Listed: band gap and effective hole mass of 8 crystals of space group Cm, computed with PBEsol in VASP.

```
crystal       band gap (eV)  hole mass (mₑ)
Zn3Cd4Te6Se             0.7            0.16
MgCd4HgSe4S2            0.6            0.21
MgCd2HgSe4              0.5            0.17
AlInB3N5                1.9            0.91
Tl2Ge2I3Br3             0.6            0.07
NaLiSi4N6               4.5            2.36
YGa2N3                  1.2            2.38
MgZnCd2Se4              1.0            0.28
```

Where the effective hole mass is larger, the band gap is usually larger as well. Compare MgCd4HgSe4S2 (effective hole mass 0.21 mₑ, band gap 0.6 eV) with Zn3Cd4Te6Se (effective hole mass 0.16 mₑ, band gap 0.7 eV). MgCd4HgSe4S2 has the larger effective hole mass, yet the smaller band gap. NaLiSi4N6 and YGa2N3 have nearly the same effective hole mass (2.36 mₑ and 2.38 mₑ), but their band gap differs clearly: 4.5 eV against 1.2 eV.